**Shortest interatomic distance, density, volume per atom and width of the top valence band for a set of crystals with the rutile structure**

For each of 6 crystals with the rutile structure, shortest interatomic distance, density, volume per atom and width of the top valence band are given. These were obtained with PBEsol, run in the unnamed plane-wave code.

| crystal | shortest distance (Å) | density (g/cm³) | volume per atom (Å³) | top valence band width (eV) |
|---|---|---|---|---|
| SnO2 | 2.066 | 6.8 | 12.2 | 1.24 |
| ZnF2 | 2.027 | 4.9 | 11.6 | 1.21 |
| MgF2 | 1.990 | 3.1 | 11.0 | 0.85 |
| TiO2 | 1.942 | 4.3 | 10.3 | 1.65 |
| GeO2 | 1.884 | 6.1 | 9.4 | 1.90 |
| SiO2 | 1.765 | 4.2 | 7.8 | 2.67 |

At 2.066 Å, the shortest interatomic distance of SnO2 is the largest in the table. The smallest is that of SiO2, at 1.765 Å. The volume per atom and the shortest interatomic distance give identical orderings of all crystals listed. A steady rise in shortest interatomic distance is seen as one element moves down its group: SiO2 1.765 Å, GeO2 1.884 Å, SnO2 2.066 Å.